Calculations with HSE06, run in VASP, provide the ionisation energy, electron affinity and minimum direct gap of the 9 films that contain sulfur listed below. The underlying structures are those obtained from an earlier relaxation with PBEsol.

<table>
<tr><th>crystal</th><th>crystal structure</th><th>film</th><th>ionisation energy (eV)</th><th>electron affinity (eV)</th><th>minimum direct gap (eV)</th></tr>
<tr><td>Zn5TeSeS3(100)</td><td>Imm2</td><td>5.9 Å</td><td>5.623</td><td>3.4</td><td>2.474</td></tr>
<tr><td>GePbSeS(100)</td><td>Pmn2_1</td><td>10.2 Å</td><td>4.623</td><td>3.7</td><td>1.203</td></tr>
<tr><td>Mg3Hg2SeS4(11-20)</td><td>R3m</td><td>4.1 Å</td><td>6.377</td><td>3.4</td><td>2.977</td></tr>
<tr><td>Sn2PbS3(11-20)</td><td>P-3m1</td><td>4.1 Å</td><td>5.205</td><td>3.1</td><td>2.213</td></tr>
<tr><td>Pb4TeSe2S(110)</td><td>P4mm</td><td>12.3 Å</td><td>4.682</td><td>3.4</td><td>1.268</td></tr>
<tr><td>LiAlS2(11-20)</td><td>R3m</td><td>11.3 Å</td><td>6.634</td><td>3.4</td><td>3.488</td></tr>
<tr><td>Rb3Tl2AuS3(100)</td><td>–</td><td>10 Å, Tl at the surface</td><td>5.037</td><td>4.3</td><td>1.067</td></tr>
<tr><td>Na2YBiS4(11-20)</td><td>–</td><td>8 Å, Y at the surface</td><td>5.501</td><td>2.0</td><td>3.568</td></tr>
<tr><td>Zn2TeS(11-20)</td><td>P3m1</td><td>6.1 Å</td><td>6.158</td><td>3.1</td><td>3.176</td></tr>
</table>

Among the crystals in the table, Na2YBiS4(11-20) has the largest minimum direct gap, at 3.568 eV, while Rb3Tl2AuS3(100) has the smallest, at 1.067 eV. As a rule, those crystals whose minimum direct gap is larger also have an ionisation energy that is higher. An exception is Na2YBiS4(11-20) compared with Mg3Hg2SeS4(11-20). Its minimum direct gap is larger: 3.568 eV versus 2.977 eV. Its ionisation energy is lower: 5.501 eV versus 6.377 eV. The 3 crystals that contain lead have a mean minimum direct gap of 1.561 eV, compared with 2.792 eV for the others.